Crystals of space group R3m that contain carbon: density, mean nearest-neighbour distance and formation energy

The density, mean nearest-neighbour distance and formation energy shown here for 11 crystals of space group R3m that contain carbon come from PET-OMat-S calculations run in UPET 0.3.1. No calculation is involved in the mean atomic mass, which is taken from the formula.

| crystal | mean atomic mass (u) | density (g/cm³) | mean nearest-neighbour distance (Å) | formation energy (eV/atom) |
|---|---|---|---|---|
| GeSnC2 | 53.8 | 6.1 | 1.845 | 0.68 |
| Si4SnC5 | 29.1 | 4.2 | 1.910 | 0.05 |
| Si2Ge2PbC5 | 46.9 | 6.1 | 1.961 | 0.48 |
| SiPbC2 | 64.8 | 7.5 | 1.985 | 0.84 |
| ZnAl3C3 | 26.1 | 3.6 | 2.000 | 0.15 |
| Si5Ge2C3 | 32.2 | 3.8 | 2.088 | 0.15 |
| Hf2CN | 95.7 | 10.4 | 2.140 | −1.01 |
| Si3Ge2PbC2 | 57.6 | 5.6 | 2.177 | 0.23 |
| Zr2NbMoC4 | 52.4 | 7.3 | 2.267 | −0.59 |
| TiTaSiC | 67.2 | 8.2 | 2.291 | −0.59 |
| ScNbCS | 45.5 | 5.2 | 2.341 | −1.06 |

Density and mean atomic mass tend to rise together here: a higher mean atomic mass mostly comes with a higher density. Compared with Zr2NbMoC4, Si3Ge2PbC2 has the higher mean atomic mass (57.6 u against 52.4 u), yet its density, at 5.6 g/cm³ against 7.3 g/cm³, is lower. More room per atom explains why Si3Ge2PbC2 is less dense than Zr2NbMoC4 even with heavier atoms. Its volume per atom is 16.931 Å³, compared with 11.892 Å³ for Zr2NbMoC4, and density is mean atomic mass divided by volume per atom. Of all entries, Hf2CN has the highest density, at 10.4 g/cm³, and ZnAl3C3 the lowest, at 3.6 g/cm³.